**A look at ionisation energy, electron affinity and band gap in films that contain selenium**

What follows are the calculated ionisation energy, electron affinity and band gap of 14 films that contain selenium. The method was PBEsol, and the program was Quantum ESPRESSO.

```
crystal            crystal structure                     film  ionisation energy (eV)  electron affinity (eV)  band gap (eV)
AlInAg2Se4(100)                  I-4                   12.0 Å                    5.76                     5.3          0.480
Cd4Se3S(10-10)                     –   15 Å, S at the surface                    5.78                     4.7          1.036
Cd4TeSe3(10-10)                    –  15 Å, Te at the surface                    5.08                     4.5          0.569
Zn3Hg3Te2Se4(100)                  –  11 Å, Te at the surface                    4.84                     4.4          0.454
Sn2PbSe2S(10-10)               P-3m1                    3.6 Å                    4.53                     4.4          0.159
CdSe(10-10)                 wurtzite                    7.5 Å                    5.67                     4.4          1.298
ZnCd3Se2S2(11-20)                R3m                   10.3 Å                    5.79                     4.3          1.461
NaBiSe2(11-20)                   R3m                    9.8 Å                    5.22                     3.9          1.327
SnPbSe2(11-20)                  R-3m                    8.5 Å                    4.58                     3.8          0.785
Pb5Se4S(110)                  I4/mmm                   12.1 Å                    4.45                     3.6          0.849
SnPb4Se5(100)                 I4/mmm                    4.3 Å                    4.67                     3.4          1.309
Zn5Se4S(100)                   I-4m2                    4.0 Å                    5.77                     3.3          2.422
YHSe(11-20)                    P-6m2                    7.6 Å                    4.94                     3.3          1.653
CsInSe3(100)                  P2_1/c                    8.0 Å                    4.71                     2.9          1.764
```

The electron affinity is largest for AlInAg2Se4(100) (5.3 eV) and smallest for CsInSe3(100) (2.9 eV). In most cases, the crystals with the larger electron affinity show the smaller band gap. Compare Cd4Se3S(10-10) with Zn3Hg3Te2Se4(100). The electron affinity is 4.7 eV for Cd4Se3S(10-10) and 4.4 eV for Zn3Hg3Te2Se4(100). The band gap is 1.036 eV for Cd4Se3S(10-10) and 0.454 eV for Zn3Hg3Te2Se4(100). So Cd4Se3S(10-10) has the larger electron affinity but the larger band gap. The 4 crystals that contain cadmium have a mean electron affinity of 4.5 eV. The others average 3.8 eV.